## Films with (11-20) faces, calculated electron affinity, minimum direct gap, ionisation energy and surface energy

The electron affinity, minimum direct gap, ionisation energy and surface energy below were calculated for 7 films with (11-20) faces with r2SCAN, using VASP.

| crystal | crystal structure | film | electron affinity (eV) | minimum direct gap (eV) | ionisation energy (eV) | surface energy (J/m²) |
|---|---|---|---|---|---|---|
| NaBiF4(11-20) | R-3m | 6.0 Å | 2.26 | 4.26 | 6.450 | 0.38 |
| AlBN2(11-20) | P3m1 | 7.1 Å | 2.18 | 2.97 | 5.133 | 1.20 |
| MgHfIn2O6(11-20) | P-3m1 | 3.5 Å | 3.83 | 2.55 | 6.380 | 0.67 |
| Ca2PI(11-20) | R-3m | 17.2 Å | 2.24 | 1.74 | 3.950 | 0.78 |
| Cd3Hg2Se2S3(11-20) | R3m | 6.4 Å | 4.28 | 1.53 | 5.809 | 0.35 |
| ZnHgTeSe(11-20) | R3m | 6.5 Å | 4.24 | 1.29 | 5.534 | 0.27 |
| Pb2TeS(11-20) | R-3m | 10.9 Å | 4.13 | 0.58 | 4.575 | 0.44 |

A larger minimum direct gap tends to go with a smaller electron affinity. Compare Cd3Hg2Se2S3(11-20) with Pb2TeS(11-20). With 1.53 eV, Cd3Hg2Se2S3(11-20) has the larger minimum direct gap (against 0.58 eV), yet its electron affinity of 4.28 eV is larger than the 4.13 eV of Pb2TeS(11-20). Minimum direct gap ranges from 0.58 eV for Pb2TeS(11-20) to 4.26 eV for NaBiF4(11-20).